Here we compare 9 crystals of two elements by their elastic constant C44, mean nearest-neighbour distance and minimum direct gap. All values come from calculations with revPBE in SIESTA.

<table>
<tr><th>crystal</th><th>structure</th><th>C44 (GPa)</th><th>mean nearest-neighbour distance (Å)</th><th>minimum direct gap (eV)</th></tr>
<tr><td>SiC</td><td>wurtzite</td><td>157</td><td>1.90</td><td>3.939</td></tr>
<tr><td>SiC</td><td>zinc blende</td><td>241</td><td>1.91</td><td>4.558</td></tr>
<tr><td>ZnO</td><td>zinc blende</td><td>64</td><td>2.01</td><td>0.916</td></tr>
<tr><td>ZrO2</td><td>rutile</td><td>96</td><td>2.12</td><td>3.502</td></tr>
<tr><td>Na2O</td><td>Pn-3m</td><td>14</td><td>2.21</td><td>0.685</td></tr>
<tr><td>RuSi</td><td>P2_13</td><td>133</td><td>2.40</td><td>0.327</td></tr>
<tr><td>AlAs</td><td>wurtzite</td><td>32</td><td>2.50</td><td>1.781</td></tr>
<tr><td>ZnSe</td><td>zinc blende</td><td>26</td><td>2.53</td><td>1.238</td></tr>
<tr><td>AlSb</td><td>wurtzite</td><td>24</td><td>2.72</td><td>1.012</td></tr>
</table>

The elastic constant C44 and the mean nearest-neighbour distance tend to move in opposite directions: a higher elastic constant C44 usually comes with a smaller mean nearest-neighbour distance. The tendency does not hold for RuSi and ZnO. Although RuSi has a higher elastic constant C44 (133 GPa against 64 GPa), its mean nearest-neighbour distance is larger than that of ZnO (2.40 Å against 2.01 Å).